## Calculated maximum shift of a host atom and outward shift of the neighbours of point defects in crystals that contain aluminium

In the table below, 15 point defects in crystals that contain aluminium are listed together with their maximum shift of a host atom and outward shift of the neighbours, which were calculated with PET-OMat-S using UPET.

```
crystal      crystal structure                                                                               defect  max. shift of a host atom (Å)  mean outward shift of neighbours (Å)
AlCuSiSe4                  I-4                                                  Se-on-Si antisite, cell of 35 atoms                          0.299                                  0.28
AlGaInAs3                   Cm                                                  In-on-Ga antisite, cell of 36 atoms                          0.141                                  0.13
AlGa2In2As5                R3m                                    As-on-Ga antisite (site 2 of 2), cell of 40 atoms                          0.112                                  0.09
Al2Pt             antifluorite                                                  Al-on-Pt antisite, cell of 24 atoms                          0.088                                  0.09
Al3InO6                     R3                                                         In vacancy, cell of 39 atoms                          0.258                                  0.08
Al5AgS8                  F-43m                                           S vacancy (next to 4 Al), cell of 27 atoms                          0.465                                  0.04
Al3Rh2Ru                P4/mmm                                                  Rh-on-Ru antisite, cell of 24 atoms                          0.023                                  0.02
Al2Ga3InP6               P-4m2                                                   P-on-Al antisite, cell of 24 atoms                          0.030                                  0.01
AlCo2O4                   Imma                                                  Co-on-Al antisite, cell of 28 atoms                          0.017                                  0.01
Al7GaN8                     Pm                                            N vacancy (site 1 of 8), cell of 31 atoms                          0.017                                  0.00
Al2GaSb2As                  Pm                          Al-on-Ga antisite (next to 3 As and 1 Sb), cell of 24 atoms                          0.013                                 -0.01
Li2AlGaTe4                 I-4                                                  Al-on-Ga antisite, cell of 32 atoms                          0.019                                 -0.02
Al3Ag                   P4/mmm  Al vacancy (next to 12 Al), −1% biaxial strain in the (001) plane, cell of 31 atoms                          0.058                                 -0.04
Al5InAs6                    Cm                                           As vacancy (site 2 of 6), cell of 23 atoms                          0.737                                 -0.11
AlGaInP3                  P3m1                                    Ga-on-In antisite (site 2 of 2), cell of 36 atoms                          0.163                                 -0.14
```

Within this table, the maximum shift of a host atom gives no clear indication of the outward shift of the neighbours. Of the crystals listed, the Se-on-Si antisite in AlCuSiSe4 has the largest outward shift of the neighbours, at 0.28 Å, and the Ga-on-In antisite in AlGaInP3 the smallest, at -0.14 Å.